This table holds calculated values of the density of states near the Fermi level, density and mean nearest-neighbour distance for 14 crystals that contain hafnium, obtained with PBE in the unnamed plane-wave code.

```
crystal      structure  DOS within 0.2 eV of the Fermi level (states/eV per atom)  density (g/cm³)  mean nearest-neighbour distance (Å)
Hf2Pt3Ir3B2       P4mm                                                       0.39             17.0                                2.228
HfTaN           P4/nmm                                                       0.47             14.1                                2.215
HfTa2Nb2N5        I4mm                                                       0.36             12.0                                2.204
Hf3Ti2N5          R-3m                                                       0.40             10.6                                2.206
HfNbCN            P3m1                                                       0.67             10.4                                2.278
ScHfN2          P4/nmm                                                       0.23              9.0                                2.221
SmHfSi          I4/mmm                                                       3.08              8.3                                2.939
HfTi2             C2/m                                                       1.10              7.9                                2.923
BaSrHfRuO6       F-43m                                                       0.27              7.3                                2.188
HfTiSi2         Pmn2_1                                                       0.28              7.3                                2.535
HfNb3Si4          Pmm2                                                       0.48              7.2                                2.628
BaSrHfNbO6       F-43m                                                       0.23              7.0                                2.222
HfTi2MoSi4        Pmmm                                                       0.61              6.5                                2.595
SrHfTi2O6          R32                                                       0.39              6.4                                2.027
```

Comparing the density with the mean nearest-neighbour distance, we see no consistent pattern in this table. Splitting the table, we find a mean density of 6.9 g/cm³ for the 3 crystals that contain oxygen and of 10.0 g/cm³ for the rest. HfTi2MoSi4 and SrHfTi2O6 have nearly the same density, 6.5 g/cm³ and 6.4 g/cm³, but their mean nearest-neighbour distance differs clearly: 2.595 Å against 2.027 Å.